The table below lists the maximum zone-centre phonon frequency without LO shift and lattice parameter a of 13 crystals of space group P-6m2 that contain nitrogen, calculated with LDA in SIESTA. The formula alone determines the mean atomic mass, so that column is not a result of the calculations.

| crystal | mean atomic mass (u) | max. phonon at Γ, no LO shift (cm⁻¹) | a (Å) |
|---|---|---|---|
| CdAgN | 78 | 620.66 | 3.795 |
| AgHgN | 107 | 628.35 | 3.850 |
| TiWN2 | 65 | 646.51 | 2.828 |
| ZnSiN2 | 30 | 754.75 | 3.113 |
| SiSnN2 | 44 | 803.11 | 3.397 |
| GaBSbN | 54 | 911.34 | 3.482 |
| GaBAsN | 42 | 930.36 | 3.274 |
| ScBN2 | 21 | 946.48 | 3.172 |
| AlBPN | 21 | 1054.29 | 3.164 |
| B2SbN | 39 | 1086.77 | 3.322 |
| B2AsN | 28 | 1228.29 | 3.032 |
| B2PN | 17 | 1376.14 | 2.917 |
| BN | 12 | 1422.96 | 2.504 |

Among these crystals, BN has the smallest lattice parameter a (2.504 Å) and AgHgN the largest (3.850 Å). Where the mean atomic mass is higher, the lattice parameter a is usually larger too.

An exception is TiWN2: its mean atomic mass is higher than that of ScBN2 (65 u against 21 u), yet its lattice parameter a is smaller (2.828 Å against 3.172 Å). A series in which one element moves down its group shows the lattice parameter a increasing at every step: B2PN 2.917 Å, B2AsN 3.032 Å, B2SbN 3.322 Å.